Table of formation energy, density and density of states near the Fermi level for crystals that contain strontium

The table below lists the formation energy, density and density of states near the Fermi level of 10 crystals that contain strontium, calculated with PBE in CP2K.

```
crystal     structure  formation energy (eV/atom)  density (g/cm³)  DOS within 0.2 eV of the Fermi level (states/eV per atom)
SrNiPt           Imma                     −0.4382             10.0                                                      0.855
SrCaRu2O6        Amm2                     −1.7612              5.9                                                      0.707
SrGa2Pd2       I4/mmm                     −0.6726              7.0                                                      0.581
SrB2           P6/mmm                      0.2248              4.3                                                      0.507
SrSnP           P-6m2                     −0.4639              4.5                                                      0.458
Sr2ZrCN4         C2/m                      0.3144              5.0                                                      0.428
BaSrRuSnO6        I-4                     −1.8550              6.4                                                      0.388
Sr2HfRuO6        C2/m                     −2.6196              6.9                                                      0.278
SrCaTa2O6        Amm2                     −2.8154              7.8                                                      0.251
SrCaTa2O6      P4/mmm                     −2.8973              7.5                                                      0.240
```

On the whole, density of states near the Fermi level increases along with formation energy: where the formation energy is higher, the density of states near the Fermi level is usually higher too. Exceptions exist, such as Sr2ZrCN4 compared with SrCaRu2O6. The formation energy of Sr2ZrCN4 (0.3144 eV/atom) is higher than that of SrCaRu2O6 (−1.7612 eV/atom), but its density of states near the Fermi level (0.428 states/eV per atom) is lower than 0.707 states/eV per atom.

The densities should be read as slightly low, since PBE usually gives volumes a little larger than measured. Whether each of these crystals can be made is not settled by calculations like these, and some exist only on paper.